# Debye temperature, bulk modulus, formation energy and mean nearest-neighbour distance computed for crystals of three elements

For 11 crystals of three elements, the Debye temperature, bulk modulus, formation energy and mean nearest-neighbour distance were calculated with PET-OMat-S in UPET and collected in the table below.

| crystal | structure | elastic Debye temperature (K) | bulk modulus (GPa) | formation energy (eV/atom) | mean nearest-neighbour distance (Å) |
|---|---|---|---|---|---|
| Na2NiCl4 | Pbam | 272.66 | 28.31 | -1.4301 | 2.52 |
| Li4MgBi3 | I4/mmm | 190.16 | 33.66 | -0.3279 | 3.16 |
| LaCu3Sn2 | P6/mmm | 225.88 | 75.44 | -0.1571 | 2.78 |
| LaMg2Co9 | R-3m | 327.36 | 110.55 | -0.0239 | 2.51 |
| TiAl4Ni | Amm2 | 555.59 | 111.43 | -0.3817 | 2.60 |
| Ti3AlCu2 | P4/mmm | 379.97 | 116.87 | -0.1809 | 2.71 |
| PdPtSi2 | P2_1/m | 346.47 | 157.12 | -0.6055 | 2.44 |
| TaVP2 | Imm2 | 483.56 | 177.44 | -0.8323 | 2.44 |
| TiV2Fe3 | P-3m1 | 415.65 | 188.32 | -0.2180 | 2.48 |
| MgCrN2 | P6_3/mmc | 971.71 | 240.42 | -0.7486 | 2.03 |
| VWN2 | C2/c | 702.35 | 345.81 | -0.7049 | 2.13 |

MgCrN2 showed the highest Debye temperature in the table (971.71 K), while the lowest Debye temperature, 190.16 K, was found for Li4MgBi3. Crystals with a higher Debye temperature tended to have a higher bulk modulus as well. Not every crystal followed this tendency. TiAl4Ni, with a Debye temperature of 555.59 K, had a higher Debye temperature than PdPtSi2 (346.47 K), yet its bulk modulus of 111.43 GPa was lower than the 157.12 GPa of PdPtSi2.